## Table of minimum direct gaps for crystals that contain bismuth

This table covers minimum direct gaps for 10 crystals that contain bismuth. The numbers come from calculations. They were run in VASP with LDA. These calculations used fixed structures. They had been relaxed earlier with r2SCAN+D3(BJ). The mean atomic mass is not a calculated result. It follows from the formula.

```
crystal    structure  mean atomic mass (u)  minimum direct gap (eV)
GeBiTe3        P-31m                   133                     0.21
Bi3SbTe6         R3m                   151                     0.26
Bi3SbTe6          Cm                   151                     0.26
Bi4Sb2Te9       C2/m                   149                     0.29
Bi2S3           Pnnm                   103                     0.48
Bi2Se3          Pnma                   131                     0.92
BiS2            C2/m                    91                     1.18
AgBiP2Se6        R-3                    85                     1.22
BiSbI6          P312                   137                     1.82
Bi2SeO5         Aem2                    72                     2.91
```

The top value of the minimum direct gap belongs to Bi2SeO5: 2.91 eV. The bottom value belongs to GeBiTe3: 0.21 eV. A larger minimum direct gap mostly goes with a lower mean atomic mass. The link is not strict. BiSbI6 and Bi2S3 break this trend. BiSbI6 has the larger minimum direct gap of the two, 1.82 eV against 0.48 eV. Yet its mean atomic mass is higher: 137 u against 103 u. The same kind of exception appears with Bi4Sb2Te9 and GeBiTe3. Bi4Sb2Te9 has the larger minimum direct gap of the two. It has 0.29 eV, and GeBiTe3 has 0.21 eV. The mean atomic mass of Bi4Sb2Te9 is nonetheless higher. Bi4Sb2Te9 has 149 u, and GeBiTe3 has 133 u.